## Calculated densities for crystals of three elements

The table lists 15 crystals of three elements together with their densities, as calculated with PBE in VASP. Unlike the other columns, the mean atomic mass comes straight from the formula rather than from the calculations.

| crystal | density (g/cm³) | mean atomic mass (u) |
|---|---|---|
| Ag2IBr (R-3m) | 6.48 | 105.64 |
| In2Te2O (Cmc2_1) | 4.95 | 100.17 |
| PrWCl2 (P4/mmm) | 6.83 | 98.91 |
| BaAl2Os (R-3m) | 6.39 | 95.38 |
| MgBeI4 (P4_2/mmc) | 3.88 | 90.15 |
| Ti3SbP (Pm-3m) | 5.12 | 59.27 |
| HfVO4 (F-43m) | 7.88 | 48.90 |
| HfSiO4 (Cmmm) | 7.23 | 45.10 |
| LiAgC (P4/mmm) | 5.41 | 42.27 |
| Mg6ZrN (F-43m) | 1.65 | 31.38 |
| ScB2P3 (P4mm) | 3.47 | 26.58 |
| MgZnO4 (F-43m) | 4.21 | 25.61 |
| Na3SF (P1) | 2.22 | 24.01 |
| Be2SeO4 (I-42m) | 3.71 | 23.00 |
| Li4SiC2 (R-3m) | 1.61 | 11.41 |

The density is highest for HfVO4 and lowest for Li4SiC2, with values of 7.88 g/cm³ and 1.61 g/cm³. As a rough rule here, the higher the density, the higher the mean atomic mass. The trend does not hold for HfSiO4 compared with In2Te2O. With 7.23 g/cm³ against 4.95 g/cm³, HfSiO4 has the higher density, but its mean atomic mass of 45.10 u is lower than that of In2Te2O, which is 100.17 u. Although the atoms of In2Te2O are heavier than those of HfSiO4, In2Te2O is less dense. Each atom in In2Te2O occupies 33.6 Å³, compared with 10.4 Å³ in HfSiO4, and that larger volume accounts for the difference. Averaged over the 3 crystals that contain magnesium, the density is 3.25 g/cm³. The other crystals average 5.11 g/cm³.